This table gives calculated values of the gap between filled and empty levels and defect formation energy for 8 point defects in crystals that contain cadmium. All values come from LDA calculations run in Quantum ESPRESSO.

| crystal | crystal structure | defect | gap between filled and empty levels (eV) | defect formation energy (eV) |
|---|---|---|---|---|
| VCd2AsO7 | Cm | O vacancy (site 3 of 5), cell of 32 atoms | 0.84 | 4.6 |
| Zn3CdO4 | P3m1 | Zn-on-Cd antisite, cell of 32 atoms | 0.29 | -1.2 |
| ZnCd3S4 | P3m1 | Zn interstitial, −2.4% biaxial strain in the (0001) plane, cell of 33 atoms | 0.15 | 2.3 |
| Zn3CdHg2Te6 | P3m1 | Cd-on-Hg antisite (site 2 of 2), cell of 36 atoms | 0.07 | -0.5 |
| Be5CdO6 | Cm | Be vacancy (site 1 of 5), cell of 35 atoms | 0.02 | 8.7 |
| Cd2Sn2Se3S | R3m | Cd vacancy (next to 3 S and 3 Se), cell of 31 atoms | 0.00 | 0.6 |
| ZnCdO2 | P-4m2 | Zn interstitial, cell of 33 atoms | 0.00 | 1.3 |
| Cd7Te2S5 | R3m | Cd vacancy (site 2 of 7), cell of 41 atoms | 0.00 | 2.8 |

Of all crystals in the table, the Be vacancy in Be5CdO6 has the highest defect formation energy (8.7 eV), and the Zn-on-Cd antisite in Zn3CdO4 has the lowest defect formation energy (-1.2 eV). For these crystals, knowing the defect formation energy tells you little about the gap between filled and empty levels. On average, the defect formation energy is 0.5 eV for the 4 crystals that contain zinc. For the remaining crystals it is 4.2 eV.

The defect energies are for neutral defects, with atoms exchanged with the pure elements.